The table below lists the density, lattice parameter a and minimum direct gap of 11 crystals with the cubic perovskite structure, as calculated with PBE+D3(BJ) in CP2K. The mean atomic mass is included for reference. It is obtained from the formula, not from the calculations.

| crystal | density (g/cm³) | a (Å) | mean atomic mass (u) | minimum direct gap (eV) |
|---|---|---|---|---|
| CsMgF3 | 4.7 | 4.23 | 42.8 | 6.82 |
| CsCaF3 | 4.0 | 4.56 | 46.0 | 7.04 |
| KMgF3 | 3.1 | 4.02 | 24.1 | 7.46 |
| CsPbBr3 | 4.6 | 5.96 | 116.0 | 1.54 |
| LaAlO3 | 6.5 | 3.79 | 42.8 | 3.48 |
| CsPbI3 | 4.7 | 6.34 | 144.2 | 1.07 |
| CsPbF3 | 5.6 | 4.90 | 79.4 | 2.82 |
| RbMgF3 | 4.0 | 4.10 | 33.4 | 7.30 |
| CsCaH3 | 3.0 | 4.58 | 35.2 | 3.17 |
| NaMgF3 | 2.9 | 3.92 | 20.9 | 6.47 |
| CsPbCl3 | 4.1 | 5.70 | 89.3 | 1.99 |

Of the crystals listed, KMgF3 has the largest minimum direct gap, at 7.46 eV, and CsPbI3 the smallest, at 1.07 eV. Crystals with a larger minimum direct gap mostly have a lower mean atomic mass. An exception is found in CsCaF3 and CsCaH3: CsCaF3 has the larger minimum direct gap of the two (7.04 eV against 3.17 eV), yet its mean atomic mass is higher than that of CsCaH3 (46.0 u against 35.2 u). Similarly, the tendency is not reproduced in the comparison of RbMgF3 with NaMgF3. Of the two, RbMgF3 has the larger minimum direct gap (7.30 eV, compared with 6.47 eV for NaMgF3), while its mean atomic mass (33.4 u) is higher than that of NaMgF3 (20.9 u). Along CsPbF3 2.82 eV, CsPbCl3 1.99 eV, CsPbBr3 1.54 eV, CsPbI3 1.07 eV, where only one element moves down its group, each step is accompanied by a fall in the minimum direct gap.